# Computed formation energy, volume per atom and density for a set of crystals that contain nitrogen

Calculated values (MACE-MPA-0, MACE) of the formation energy, volume per atom and density are tabulated for 13 crystals that contain nitrogen. The mean atomic mass requires no calculation beyond the formula.

| crystal | mean atomic mass (u) | formation energy (eV/atom) | volume per atom (Å³) | density (g/cm³) |
|---|---|---|---|---|
| AlGa2InP3N (Cm) | 48.5 | −0.3296 | 19.26 | 4.18 |
| MgSnN2 (P-6m2) | 42.8 | −0.2954 | 13.15 | 5.40 |
| Ga3In2N5 (R-3m) | 50.9 | 0.1198 | 10.98 | 7.69 |
| Zn4Si2GeSnN8 (P1) | 38.8 | −0.4700 | 11.74 | 5.49 |
| La3Al3N2O6 (Cm) | 44.4 | −2.6981 | 15.38 | 4.80 |
| YAl2N3 (Cmcm) | 30.8 | −1.0894 | 11.06 | 4.63 |
| Sc2Ga2P3N (I4/mmm) | 42.0 | −0.6833 | 16.48 | 4.24 |
| ZrHfCrN3 (P3m1) | 60.6 | −1.3202 | 10.69 | 9.42 |
| Zr4CN (Cmmm) | 65.2 | −0.9374 | 16.60 | 6.52 |
| SiPb2N4 (Imma) | 71.2 | 0.3095 | 12.89 | 9.17 |
| GaIn6BN8 (P-42m) | 55.1 | −0.0305 | 13.70 | 6.68 |
| AlIn3N4 (Pmmm) | 53.4 | −0.0155 | 11.91 | 7.45 |
| WN2 (P6_3/mmc) | 70.6 | −0.4284 | 9.20 | 12.74 |

The volume per atom and the density tend to move in opposite directions. Against the tendency, the density of GaIn6BN8 is higher than that of YAl2N3 (6.68 g/cm³ against 4.63 g/cm³), although GaIn6BN8 has the larger volume per atom (13.70 Å³ against 11.06 Å³).

Although the volume per atom of GaIn6BN8 is larger than that of YAl2N3, its density is higher. The mean atomic mass is 55.1 u for GaIn6BN8 and 30.8 u for YAl2N3, and since density is mean atomic mass over volume per atom, the heavier atoms explain the result. The 4 crystals that contain gallium have a mean volume per atom of 15.11 Å³, the others one of 12.51 Å³.

Calculations of this kind do not show whether all of these crystals can be made. Some of them exist only on paper.